**Crystals of four elements: formation energy and volume per atom**

The table below gives the formation energy and volume per atom of 9 crystals of four elements, calculated with LDA in SIESTA. Of the quantities tabulated, only the mean atomic mass is obtained from the formula rather than calculated.

| crystal | structure | formation energy (eV/atom) | volume per atom (Å³) | mean atomic mass (u) |
|---|---|---|---|---|
| ZrSi6Ge3C4 | R3m | 0.0667 | 14.26 | 37.5 |
| Zr3HfS4O4 | Cmmm | −2.7599 | 16.40 | 53.7 |
| TaPtAs2Cl2 | Pm | −0.5798 | 19.97 | 99.5 |
| Ga3InAsP3 | P3m1 | −0.2987 | 21.84 | 61.5 |
| NbWTe2Se2 | P3m1 | −0.4363 | 22.55 | 115.0 |
| ZnCd2HgS4 | Pc | −0.6538 | 22.84 | 77.4 |
| Al2Ga5InTe8 | P3m1 | −0.3146 | 29.57 | 96.1 |
| ZnHg2Te2Se | Imm2 | −0.1723 | 30.20 | 133.5 |
| Cs5RbAu2Ge8 | Pm | −0.3618 | 32.81 | 107.8 |

- In terms of volume per atom, Cs5RbAu2Ge8 (32.81 Å³) and ZrSi6Ge3C4 (14.26 Å³) mark the two ends of the range.
- There is a general tendency for the volume per atom to be larger where the mean atomic mass is higher, although the pattern is not strict.
- An exception is TaPtAs2Cl2 compared with ZnCd2HgS4: although the mean atomic mass of TaPtAs2Cl2 is higher (99.5 u against 77.4 u), its volume per atom is smaller (19.97 Å³ against 22.84 Å³).
- In the same way, although the mean atomic mass of NbWTe2Se2 (115.0 u) is higher than that of Al2Ga5InTe8 (96.1 u), the volume per atom of NbWTe2Se2 (22.55 Å³) is smaller than that of Al2Ga5InTe8 (29.57 Å³).
- The 3 crystals that contain tellurium have a mean volume per atom of 27.44 Å³, against 21.35 Å³ for the rest.